## Table of density of states near the Fermi level and work function for films with (100) faces

I used VASP 6.6.1 with r2SCAN to calculate the density of states near the Fermi level and work function of 11 films with (100) faces. The table collects the results. I had relaxed the crystal structures with PBEsol before these calculations.

| crystal | crystal structure | film | DOS within 0.2 eV of the Fermi level (states/eV per atom) | work function (eV) |
|---|---|---|---|---|
| MgAg3(100) | I4/mmm | 6.1 Å | 0.309 | 4.021 |
| YCuAsP(100) | P4/nmm | 7.6 Å | 0.334 | 4.022 |
| PtPb4(100) | P4/nbm | 13.4 Å | 0.501 | 3.885 |
| Al2CoNi(100) | P2_1 | 13.7 Å | 0.610 | 4.608 |
| LaNi2Ge2(100) | I4/mmm | 8.3 Å | 0.626 | 3.942 |
| RuP(100) | Pnma | 11.0 Å | 0.666 | 4.992 |
| NbWSi4(100) | C2/m | 4.0 Å | 0.776 | 4.431 |
| TiCd(100) | P4/nmm | 4.3 Å | 1.174 | 3.815 |
| Ta5Nb(100) | P2/m | 8.5 Å | 1.236 | 3.789 |
| PtRu3(100) | Imm2 | 4.1 Å | 1.394 | 4.612 |
| HfTi2(100) | C2/m | 7.3 Å | 1.677 | 4.630 |

In these data the work function shows no clear dependence on the density of states near the Fermi level.